Using UPET with PET-OMAD-S, I obtained the minimum optical phonon frequency, elastic constant C44 and bulk modulus of 16 crystals that contain zirconium, listed in the table below.

```
crystal             min. optical phonon at Γ (cm⁻¹)  C44 (GPa)  bulk modulus (GPa)
ZrTiC2 (P-6m2)                                  249        189               218.9
Zr2Ti2C3N (R-3m)                                144        179               231.4
Zr2RuN3 (P-3m1)                                 138        165               258.2
ZrAg (P4/nmm)                                   127         73               110.0
Zr3Hf (Cu3Au type)                              108         39                88.8
ZrCu2N2 (P-3m1)                                 107         86               177.9
ZrTa2N3 (P-3m1)                                 102        191               289.1
ZrInAu2 (Heusler)                                83         52               128.7
ZrHf4C5 (R-3m)                                   81        181               224.3
ZrHf3Mo8 (R3m)                                   78         42               181.4
ZrTi2W3N6 (P3m1)                                 75        222               309.8
Zr3Si3N8 (P31c)                                  74         28               154.0
Zr2AlRh4Pb (R-3m)                                66         20               155.7
ZrCu2Bi2 (P-3m1)                                 58          8                41.6
Zr4AuP (P4/mcc)                                  57         57               117.0
ZrSiCN (P4/mmm)                                -263         80               191.4
```

The lowest bulk modulus in this set is that of ZrCu2Bi2 (41.6 GPa), and the highest is that of ZrTi2W3N6 (309.8 GPa). Crystals with a higher bulk modulus tend to have a higher elastic constant C44 as well, although the trend is not without exceptions. For Zr2AlRh4Pb and ZrAg, the trend is reversed: Zr2AlRh4Pb has the higher bulk modulus of the two (155.7 GPa and 110.0 GPa), but the elastic constant C44 of Zr2AlRh4Pb (20 GPa) is lower than that of ZrAg (73 GPa). The mean bulk modulus is 253.4 GPa among the 3 crystals that contain titanium and 162.9 GPa among the others. A negative frequency in the table below marks an imaginary mode, which means the structure is unstable in the form considered here.